Comparing formation energy and effective electron mass across crystals that contain nitrogen

For 15 crystals that contain nitrogen, we worked out the formation energy and effective electron mass. The method was TPSS, and the program was VASP. The table shows the values. The mean atomic mass follows from the formula alone. It is not a result of the calculations.

| crystal | structure | mean atomic mass (u) | formation energy (eV/atom) | electron mass (mₑ) |
|---|---|---|---|---|
| Sc2AlGaN4 | R3m | 30.33 | −1.311 | 0.38 |
| Y2ScInN4 | Pmmm | 49.20 | −1.310 | 0.20 |
| InAlN2 | R-3m | 42.45 | −0.433 | 0.17 |
| YGaN2 | R-3m | 46.66 | −0.859 | 0.41 |
| AlIn3B2N6 | P31m | 39.76 | −0.062 | 0.13 |
| GaAlN2 | P-4m2 | 31.18 | −0.989 | 0.24 |
| SrZnNF | P4/nmm | 46.50 | −1.550 | 0.28 |
| YInN2 | R3m | 57.94 | −0.681 | 0.12 |
| GaInN2 | R-3m | 53.14 | 0.104 | 0.09 |
| Y2GaN3 | Cm | 48.26 | −1.105 | 0.24 |
| Sn3N4 | I-43d | 58.88 | 0.254 | 0.11 |
| Ga5InN6 | P3m1 | 45.62 | −0.369 | 0.11 |
| AlGaIn2N4 | Pm | 47.80 | −0.349 | 0.08 |
| Al3P2N | Imm2 | 26.15 | −0.766 | 0.35 |
| Hf2SeN2 | P-3m1 | 92.79 | −1.724 | 0.42 |

In the table, the formation energy ranges from −1.724 eV/atom for Hf2SeN2 to 0.254 eV/atom for Sn3N4. So Sn3N4 has the highest formation energy and Hf2SeN2 the lowest formation energy. There is a trend in the table. Crystals with a higher formation energy tend to have a smaller effective electron mass. The trend does not hold for Al3P2N and Y2ScInN4. Al3P2N has a formation energy of −0.766 eV/atom and Y2ScInN4 one of −1.310 eV/atom. Still, the effective electron mass of Al3P2N is larger: 0.35 mₑ against 0.20 mₑ.